Computed defect formation energy and outward shift of the neighbours for a set of point defects in crystals that contain silver

The table below lists the defect formation energy and outward shift of the neighbours of 19 point defects in crystals that contain silver, all calculated with PET-OMAD-S in UPET.

```
crystal,crystal structure,defect,defect formation energy (eV),mean outward shift of neighbours (Å)
YAgAu4,F-43m,"Ag-on-Y antisite, cell of 24 atoms",2.94,-0.02
Hf4Al6AgAu,C2/m,"Al vacancy (next to 2 Ag and 4 Al), cell of 35 atoms",2.12,-0.11
Cu3AgAs4S4,Pm,"S vacancy (site 2 of 4), cell of 23 atoms",1.96,0.04
Li2Ag4GeSn,R-3m,"Ge-on-Li antisite, cell of 32 atoms",1.71,0.04
LaAgSb2,P4/nmm,"Sb vacancy (4-fold site), cell of 31 atoms",1.55,-0.19
TiAg,P4/nmm,"Ag vacancy, cell of 31 atoms",1.20,-0.03
AgPt3,Cmmm,"Ag vacancy, +0.5% biaxial strain in the (110) plane, cell of 31 atoms",1.15,-0.07
Ag3AsS4,P-43m,"As-on-S antisite, cell of 32 atoms",1.14,-0.08
AgInTe2,R3m,"Te vacancy (next to 3 Ag and 1 In), cell of 27 atoms",1.07,-0.07
ZrAg,P4/nmm,"Ag vacancy, cell of 31 atoms",1.00,-0.03
MgAg,P3m1,"Mg vacancy (site 2 of 6), cell of 47 atoms",0.95,-0.02
BaAg2As2,I4/mmm,"As vacancy, cell of 24 atoms",0.94,-0.10
Ag3Au,I4/mmm,"Ag vacancy (site 2 of 2), cell of 31 atoms",0.90,-0.04
Al3CuAg2,P3m1,"Cu vacancy, cell of 23 atoms",0.87,-0.04
Li2InAg,F-43m,"Li-on-In antisite, cell of 32 atoms",0.78,-0.03
Al3Ag,P-1,"Al-on-Ag antisite, cell of 32 atoms",0.26,0.00
TaAgO3,R-3c,"Ta-on-Ag antisite, cell of 30 atoms",0.05,-0.31
LaAg2,cubic Laves,"Ag-on-La antisite, cell of 24 atoms",0.03,-0.04
In4CuAg,I422,"Ag-on-Cu antisite, cell of 24 atoms",-0.16,0.06
```

Knowing the outward shift of the neighbours of a crystal here tells us little about its defect formation energy, since the two do not appear to be related in any clear way. The outward shift of the neighbours spans a range from -0.31 Å for the Ta-on-Ag antisite in TaAgO3 to 0.06 Å for the Ag-on-Cu antisite in In4CuAg.

The energies listed are for neutral defects, where atoms are exchanged with the pure elements.